Overview of density of states near the Fermi level and maximum shift of a host atom in hydrogen interstitials

Values of density of states near the Fermi level and maximum shift of a host atom were calculated for 10 hydrogen interstitials using PBEsol in the unnamed code and are tabulated here.

```
crystal   crystal structure                                                                      defect  DOS within 0.4 eV of the Fermi level (states/eV per atom)  max. shift of a host atom (Å)
WMo                    Cmme                                            H interstitial, cell of 37 atoms                                                        0.5                          0.072
LiHg3              P6_3/mmc  H interstitial, +1.2% biaxial strain in the (0001) plane, cell of 25 atoms                                                        0.3                          0.083
ThAu                   Cmcm   H interstitial, +1.5% biaxial strain in the (001) plane, cell of 25 atoms                                                        0.9                          0.132
Nb2C              CdI2 type    H interstitial, −1% biaxial strain in the (0001) plane, cell of 28 atoms                                                        0.4                          0.025
ZrTa2C3               P-3m1                                            H interstitial, cell of 25 atoms                                                        0.3                          0.071
Zr2Ti3N5               R-3m                                            H interstitial, cell of 41 atoms                                                        0.4                          0.114
TaNbC2                 R-3m                                            H interstitial, cell of 29 atoms                                                        0.3                          0.154
Al3Rh2Ru             P4/mmm                                            H interstitial, cell of 25 atoms                                                        0.2                          0.109
Ti4TaC4                I4/m                                            H interstitial, cell of 37 atoms                                                        0.4                          0.047
LaPb3                P4/mmm     H interstitial, +1% biaxial strain in the (001) plane, cell of 33 atoms                                                        0.6                          0.135
```

Across the table, the H interstitial in TaNbC2 is at the top end of the maximum shift of a host atom range with 0.154 Å, and the H interstitial in Nb2C is at the bottom end with 0.025 Å. The density of states near the Fermi level and the maximum shift of a host atom show no clear relation in this table.